For 13 crystals of three elements, the shear modulus and heat capacity at 300 K were calculated with PET-OMAD-S using UPET, and the results are collected in the table below. Note the mean atomic mass column: it comes straight from the formula rather than from the calculations.

```
crystal	shear modulus (GPa)	isobaric heat capacity at 300 K (J/(K·mol of atoms))	mean atomic mass (u)
BPO4 (I-4)	60	13.4	18
ZnBeS2 (R3m)	44	20.7	35
ZnPdF6 (R-3)	27	21.0	36
Sr2ZnN2 (I4/mmm)	37	22.1	54
Sc4AsP3 (Pm-3m)	56	22.8	43
VRuSi (half-Heusler)	39	22.9	60
Al3GaSb4 (P-4m2)	28	23.1	80
Ca3GeN (Pm-3m)	43	23.1	41
LiGa2Pt (Heusler)	22	23.7	85
GaAgTe2 (I-42d)	17	24.3	108
TiAlAu2 (Heusler)	28	24.6	117
HfGaNi2 (Heusler)	36	24.6	91
KNaSe (half-Heusler)	7	25.5	47
```

- On the whole, the heat capacity at 300 K is lower where the shear modulus is higher.
- The trend does not hold everywhere. Compare Ca3GeN and ZnPdF6, with a shear modulus of 43 GPa and 27 GPa respectively. Although Ca3GeN has the higher shear modulus, its heat capacity at 300 K of 23.1 J/(K·mol of atoms) is higher than the 21.0 J/(K·mol of atoms) found for ZnPdF6.
- At the top of the range for shear modulus is BPO4, with 60 GPa. At the bottom is KNaSe, with 7 GPa.